# The minimum direct gap and electron affinity of films with (100) faces

The following table gives calculated values for 7 films with (100) faces: the minimum direct gap and electron affinity, obtained with RPBE in VASP. These calculations use structures that had already been relaxed with PBE.

| crystal | crystal structure | film | minimum direct gap (eV) | electron affinity (eV) |
|---|---|---|---|---|
| HfO2(100) | P4_2/nmc | 3.6 Å | 3.9 | 2.103 |
| LaCuSO(100) | P4/nmm | 6.0 Å | 1.4 | 2.586 |
| Al2O3(100) | C2/m | 5.8 Å | 4.2 | 2.631 |
| BaZnPF(100) | P4/nmm | 6.3 Å | 1.0 | 2.730 |
| Si3GeSn2(100) | Imm2 | 8.3 Å, H-capped | 0.8 | 3.618 |
| Pb6SeS5(100) | C2/m | 19.2 Å | 0.4 | 3.792 |
| SnO2(100) | P4_2/nmc | 10.8 Å | 0.6 | 6.138 |

The electron affinity ranges from 2.103 eV for HfO2(100) to 6.138 eV for SnO2(100). Crystals with a larger electron affinity tend to have a smaller minimum direct gap, though not without exception. An exception can be seen in Al2O3(100) and HfO2(100). With an electron affinity of 2.631 eV against 2.103 eV, Al2O3(100) has the larger electron affinity, and still its minimum direct gap is larger: 4.2 eV against 3.9 eV for HfO2(100).